The values of transverse speed of sound and lattice parameter c in the table come from MACE-MPA-0+D3(BJ) calculations in MACE 0.3.16 on 10 crystals of space group P31m.

```
crystal        transverse speed of sound (km/s)  c (Å)
Si3Ge6SnPb2                                 2.1  6.934
Ga6As5N                                     2.4  6.383
Al3Ga3Sb2As3P                               2.7  6.693
B6Sb5N                                      2.8  5.787
Al3Ga3SbAs3P2                               2.9  6.560
Al5InP6                                     3.7  6.409
B6As5N                                      4.1  5.431
AlIn2Si3C3N3                                4.4  5.274
Al2InSi3C3N3                                5.2  5.123
Al5GaN6                                     5.3  5.027
```

The table places Al5GaN6 at the top in transverse speed of sound, with 5.3 km/s, and Si3Ge6SnPb2 at the bottom, with 2.1 km/s. Where the lattice parameter c is larger, the transverse speed of sound is usually lower.

One exception involves Al3Ga3SbAs3P2 and Ga6As5N. The lattice parameter c of Al3Ga3SbAs3P2 is larger (6.560 Å against 6.383 Å), but its transverse speed of sound is higher (2.9 km/s against 2.4 km/s). The mean transverse speed of sound reaches 4.4 km/s among the 3 crystals that contain indium and 3.2 km/s among the rest. Compare Ga6As5N and Al5InP6: the lattice parameter c is almost equal (6.383 Å, 6.409 Å), whereas the transverse speed of sound differs clearly (2.4 km/s, 3.7 km/s).